# How crystals that contain titanium compare in formation energy and density

The formation energy and density of 12 crystals that contain titanium fill the table below. None of these numbers is measured. SevenNet computes them all with SevenNet-0.

| crystal | structure | formation energy (eV/atom) | density (g/cm³) |
|---|---|---|---|
| TiSnH6 | Fm-3m | 0.2544 | 2.83 |
| TiTa2Al9 | C2/m | -0.3468 | 5.66 |
| Zr2HfTiSi4 | Pm | -0.8674 | 6.36 |
| Ti4CN | P2/c | -1.0439 | 4.62 |
| TiTaNbN3 | Amm2 | -1.1936 | 9.39 |
| HfTiCO | P4/mmm | -1.6515 | 9.43 |
| ZrTiPb2O6 | I4mm | -2.3984 | 7.58 |
| TiZnO3 | R3c | -2.3985 | 5.03 |
| BaTi3O6 | P4/mmm | -2.6975 | 5.17 |
| YTi2AgO6 | Pmn2_1 | -2.7300 | 5.58 |
| SrTi2PbO6 | I-42m | -2.7548 | 6.53 |
| Ba3CaTi4O12 | Im-3m | -3.1173 | 5.42 |

In these crystals, the formation energy does not follow the density in any clear way. The highest density belongs to HfTiCO (9.43 g/cm³) and the lowest to TiSnH6 (2.83 g/cm³). TiTa2Al9 and YTi2AgO6 have nearly the same density, 5.66 g/cm³ and 5.58 g/cm³, but clearly different formation energies, -0.3468 eV/atom and -2.7300 eV/atom.